The table lists surface energy and ionisation energy for 7 films with (11-20) faces, calculated with LDA in VASP.

| crystal | crystal structure | film | surface energy (J/m²) | ionisation energy (eV) |
|---|---|---|---|---|
| BiSb(11-20) | R3m | 11.0 Å | 0.5 | 4.570 |
| Si3GeSnC3(11-20) | P3m1 | 8.3 Å | 1.1 | 4.667 |
| Pb2SeS(11-20) | R3m | 8.4 Å | 0.4 | 4.826 |
| AlBAs2(11-20) | R3m | 12.8 Å | 0.7 | 4.907 |
| Al3BAs4(11-20) | R3m | 9.6 Å | 0.7 | 5.202 |
| Hg2AsI(11-20) | R3m | 8.9 Å | 0.2 | 5.351 |
| Ga2AsP(11-20) | R3m | 5.8 Å | 0.9 | 5.363 |

The ionisation energy ranges from 4.570 eV for BiSb(11-20) to 5.363 eV for Ga2AsP(11-20). Sorting the entries by surface energy does not produce any clear trend in ionisation energy. The mean ionisation energy is 5.206 eV among the 4 crystals that contain arsenic and 4.688 eV among the rest.